I calculated the density of states near the Fermi level, Fermi velocity and elastic constant C33 of 9 crystals that contain carbon with PBE in GPAW. The results are in the table. The mean atomic mass is not an output of the calculations but is fixed by the formula.

<table>
<tr><th>crystal</th><th>DOS within 0.2 eV of the Fermi level (states/eV per atom)</th><th>mean Fermi velocity (×10⁵ m/s)</th><th>mean atomic mass (u)</th><th>C33 (GPa)</th></tr>
<tr><td>ZrAlC2 (P4/mmm)</td><td>0.62</td><td>4.367</td><td>36</td><td>307.54</td></tr>
<tr><td>ZrVC2 (P4/mmm)</td><td>0.49</td><td>3.918</td><td>42</td><td>536.39</td></tr>
<tr><td>TiMoC (P3m1)</td><td>0.63</td><td>1.973</td><td>52</td><td>395.35</td></tr>
<tr><td>TaCrC2 (P4/mmm)</td><td>0.51</td><td>3.368</td><td>64</td><td>617.37</td></tr>
<tr><td>ZrTaC2 (P4/mmm)</td><td>0.29</td><td>7.385</td><td>74</td><td>615.88</td></tr>
<tr><td>TaMoC2 (P4/mmm)</td><td>0.47</td><td>6.751</td><td>75</td><td>669.77</td></tr>
<tr><td>HfMoC (P3m1)</td><td>0.66</td><td>2.087</td><td>95</td><td>385.60</td></tr>
<tr><td>HfTaC2 (P4/mmm)</td><td>0.27</td><td>7.866</td><td>96</td><td>641.76</td></tr>
<tr><td>W2SiC (P4/mmm)</td><td>0.59</td><td>5.070</td><td>102</td><td>496.20</td></tr>
</table>

Of the crystals in the table, TaMoC2 has the highest elastic constant C33, 669.77 GPa, and ZrAlC2 the lowest elastic constant C33, 307.54 GPa. On the whole, the density of states near the Fermi level is lower where the elastic constant C33 is higher. Compare TiMoC with ZrAlC2: elastic constant C33 395.35 GPa against 307.54 GPa, density of states near the Fermi level 0.63 states/eV per atom against 0.62 states/eV per atom. The elastic constant C33 of TiMoC is higher, and still its density of states near the Fermi level is higher. For TaCrC2 and ZrTaC2, the elastic constant C33 hardly differs (617.37 GPa, 615.88 GPa), while the density of states near the Fermi level does (0.51 states/eV per atom, 0.29 states/eV per atom).